Boron interstitials: calculated maximum shift of a host atom and density of states near the Fermi level

The table below lists the maximum shift of a host atom and density of states near the Fermi level of 12 boron interstitials, all calculated with PBE in the unnamed plane-wave code.

```
crystal,crystal structure,defect,max. shift of a host atom (Å),DOS within 0.4 eV of the Fermi level (states/eV per atom)
Ba2Hg3Pd7O14,C2/m,"B interstitial, cell of 27 atoms",1.2,0.283
WMoN2,P3m1,"B interstitial, cell of 37 atoms",1.1,0.570
Hf2TiCN2,Imm2,"B interstitial, cell of 31 atoms",0.6,0.317
Al4Cu3,C2/m,"B interstitial, cell of 36 atoms",0.4,0.321
Mo3B2,P4/mbm,"B interstitial, cell of 31 atoms",0.4,0.535
ScZnSi,P-6m2,"B interstitial, cell of 37 atoms",0.3,0.455
In3Ni2,P-3m1,"B interstitial, cell of 31 atoms",0.3,0.326
Cu2H,R-3m,"B interstitial, cell of 37 atoms",0.2,0.175
Mg3ZnIn2,P-62m,"B interstitial, cell of 37 atoms",0.2,0.401
MgIn5,P-62m,"B interstitial, cell of 37 atoms",0.1,0.470
Ni3Pt,Cu3Au type,"B interstitial, cell of 33 atoms",0.1,1.457
Au,hcp,"B interstitial, cell of 37 atoms",0.1,0.288
```

Of the crystals in the table, the B interstitial in Ni3Pt has the highest density of states near the Fermi level, at 1.457 states/eV per atom, and the B interstitial in Cu2H the lowest, at 0.175 states/eV per atom. Knowing the maximum shift of a host atom of a crystal here tells us little about its density of states near the Fermi level, since the two do not appear to be related in any clear way.